Using the unnamed code and r2SCAN, we obtained the Drude plasma energy and volume per atom of 7 crystals of two elements, listed in the table that follows. Unlike the calculated values, the mean atomic mass comes from the formula rather than from the calculations.

| crystal | structure | Drude plasma energy (eV) | mean atomic mass (u) | volume per atom (Å³) |
|---|---|---|---|---|
| Pt2B | Pnnm | 5.8 | 133.66 | 13.09 |
| PtRh2 | Immm | 8.9 | 133.63 | 14.24 |
| TaPd2 | I4/mmm | 4.3 | 131.26 | 15.78 |
| TaP | NiAs type | 3.5 | 105.96 | 15.69 |
| LiLu | CsCl type | 4.1 | 90.95 | 23.81 |
| Cu3Ag | I4/mmm | 9.1 | 74.63 | 12.94 |
| Cu3Ge | I4/mmm | 7.3 | 65.82 | 12.37 |

Of all the entries, Cu3Ag reaches the highest Drude plasma energy (9.1 eV), while TaP has the lowest Drude plasma energy (3.5 eV). Crystals with a larger volume per atom tend to have a lower Drude plasma energy, though not necessarily without exceptions.

Compare PtRh2 and Pt2B. PtRh2 has the larger volume per atom, 14.24 Å³ against 13.09 Å³, yet the Drude plasma energy of PtRh2, at 8.9 eV, is higher than the 5.8 eV of Pt2B. Pt2B and Cu3Ag have almost the same volume per atom (13.09 Å³ and 12.94 Å³) but a clearly different Drude plasma energy: 5.8 eV against 9.1 eV.